This table holds the ionisation energy and band gap of 9 films that contain fluorine, calculated with PBE in Quantum ESPRESSO.

\begin{tabular}{lrrrr}
\hline
crystal & crystal structure & film & ionisation energy (eV) & band gap (eV) \\
\hline
Cs2GaAgF6(110) & Fm-3m & 9.5 Å & 6.38 & 2.6 \\
YAgF4(11-20) & R-3m & 4.0 Å & 6.71 & 2.9 \\
LaOF(110) & half-Heusler & 4.1 Å & 5.32 & 4.0 \\
PbF2(111) & fluorite & 6.9 Å & 6.64 & 4.5 \\
K2SiHF5(110) & – & 12 Å, H at the surface & 5.87 & 4.7 \\
Li2HfF6(11-20) & P-31m & 10.1 Å & 7.61 & 4.8 \\
K2TiF6(10-10) & P-3m1 & 10.1 Å & 7.49 & 4.8 \\
LuF3(11-20) & P-3m1 & 5.8 Å & 8.29 & 6.6 \\
K2SiF6(110) & – & 12 Å, F at the surface & 8.29 & 6.7 \\
\hline
\end{tabular}

On the whole, the band gap is larger where the ionisation energy is higher. One pair that does not fit is YAgF4(11-20) (ionisation energy 6.71 eV, band gap 2.9 eV) and K2SiHF5(110) (ionisation energy 5.87 eV, band gap 4.7 eV). The ionisation energy of YAgF4(11-20) is higher, and still its band gap is smaller.